### The band gaps of crystals that contain lithium

For 8 crystals that contain lithium, we collect here the band gaps as calculated with RPBE using GPAW. All calculations start from structures that had already been relaxed with PBE. The mean atomic mass in the table requires no calculation, since it follows from the formula.

```
crystal          band gap (eV)  mean atomic mass (u)
LiInS2 (P3m1)              0.0                 46.47
LiGaS2 (R3m)               0.8                 35.20
LiTaNbAgO6 (R3)            2.3                 48.47
LiInS2 (R3m)               0.8                 46.47
LiAlO2 (R-3m)              6.2                 16.48
Li2TaPO6 (R3)              3.4                 32.18
Li2TaSbO6 (R3)             3.2                 41.26
Li2TaAsO6 (R3)             3.0                 36.57
```

Among these crystals, LiAlO2 has the largest band gap at 6.2 eV, while LiInS2 (P3m1) has the smallest at 0.0 eV. Looking down the table, the crystals with a larger band gap mostly show a lower mean atomic mass. Still, there are departures from the trend, such as Li2TaSbO6 and LiGaS2. Here Li2TaSbO6 has the larger band gap, at 3.2 eV against 0.8 eV, while its mean atomic mass is higher, at 41.26 u against 35.20 u. It is common for RPBE to underestimate band gaps compared with measurement.